Crystals of space group Imma: lattice parameter a and formation energy

For 13 crystals of space group Imma, I give the lattice parameter a and formation energy below. These are calculated values, obtained with PBE+U as implemented in VASP 6.6.1.

```
crystal    a (Å)  formation energy (eV/atom)
NiAgPbO4   6.178                       -0.97
MnCoNiO4   5.881                       -1.57
Na2CrNiO4  6.067                       -1.80
Li2MnSnO4  6.179                       -2.13
RbFeCuF5   6.410                       -2.46
LiCdNi2F7  7.152                       -2.50
AlNiAg2F7  7.302                       -2.51
K2CrNiF7   7.598                       -2.90
K2CrCdF7   7.872                       -2.97
BaNaCo2F7  7.619                       -2.97
RbVFeF6    7.321                       -3.03
Sm2VSbO7   7.370                       -3.05
Na2MgCrF7  7.266                       -3.30
```

The lattice parameter a is largest for K2CrCdF7 and smallest for MnCoNiO4, at 7.872 Å and 5.881 Å respectively. Crystals with a larger lattice parameter a mostly have a lower formation energy, though not in every case. I note an exception in K2CrNiF7 and Na2MgCrF7. The lattice parameter a is 7.598 Å for K2CrNiF7 and 7.266 Å for Na2MgCrF7, and the formation energy is -2.90 eV/atom and -3.30 eV/atom, so the formation energy of K2CrNiF7 is higher. I find another exception in K2CrCdF7 and Sm2VSbO7: K2CrCdF7 has the larger lattice parameter a of the two (7.872 Å versus 7.370 Å) and still shows a higher formation energy (-2.97 eV/atom versus -3.05 eV/atom). With lattice parameters a of 6.178 Å and 6.179 Å, NiAgPbO4 and Li2MnSnO4 are almost alike. Their formation energies, -0.97 eV/atom and -2.13 eV/atom, are not. For the 8 entries that contain fluorine, the mean lattice parameter a comes to 7.317 Å. For the others it is 6.335 Å.